**Crystals that contain strontium compared by effective electron mass and band gap**

For 14 crystals that contain strontium we calculated the effective electron mass and band gap with AM05, using SIESTA. The results are collected in the table below. Structural relaxation was done separately, with PBEsol, ahead of the calculations reported here. Note for newcomers: the mean atomic mass column comes from the chemical formula, not from the calculations.

| crystal | structure | mean atomic mass (u) | electron mass (mₑ) | band gap (eV) |
|---|---|---|---|---|
| SrHfAl2O6 | Imm2 | 41.6 | 1.116 | 4.007 |
| SrHfO3 | Imma | 62.8 | 0.557 | 3.957 |
| SrCaHf2O6 | Fm-3m | 58.1 | 0.470 | 3.622 |
| SrZrO3 | Imma | 45.4 | 0.608 | 3.512 |
| Sr3Zr2SnO9 | P4/mmm | 47.2 | 0.424 | 2.802 |
| SrTi2PbO6 | I-42m | 48.7 | 0.605 | 1.870 |
| SrCaTi2O6 | Fm-3m | 31.9 | 0.517 | 1.837 |
| Sr2CaTi3O9 | P4/mmm | 33.5 | 0.522 | 1.817 |
| BaSr3Sn4O12 | Pmm2 | 53.4 | 0.333 | 1.471 |
| SrSn2PbO6 | I-42m | 62.8 | 0.434 | 1.365 |
| SrCaSn2O6 | Fm-3m | 46.1 | 0.185 | 1.192 |
| Ba3SrSn4O12 | Pmm2 | 58.3 | 0.268 | 1.006 |
| Sr2ScNbO6 | P4/mmm | 40.9 | 0.413 | 0.744 |
| Sr2NbGaO6 | P4/mmm | 43.4 | 0.394 | 0.711 |

Sorting by band gap and by effective electron mass gives broadly similar orders, since crystals with a larger band gap tend to have a larger effective electron mass. When SrCaHf2O6 and SrTi2PbO6 are compared, the tendency is reversed: SrCaHf2O6 has the larger band gap, 3.622 eV against 1.870 eV, yet its effective electron mass is smaller, 0.470 mₑ against 0.605 mₑ. Sr3Zr2SnO9 and Sr2CaTi3O9 form a further exception. Sr3Zr2SnO9 has 2.802 eV for its band gap and Sr2CaTi3O9 has 1.817 eV, so the band gap of Sr3Zr2SnO9 is larger. Even so, Sr3Zr2SnO9 has an effective electron mass of 0.424 mₑ, which is smaller than the 0.522 mₑ of Sr2CaTi3O9. Averaged over the 3 crystals that contain hafnium, the effective electron mass is 0.714 mₑ, compared with 0.428 mₑ for the remaining crystals.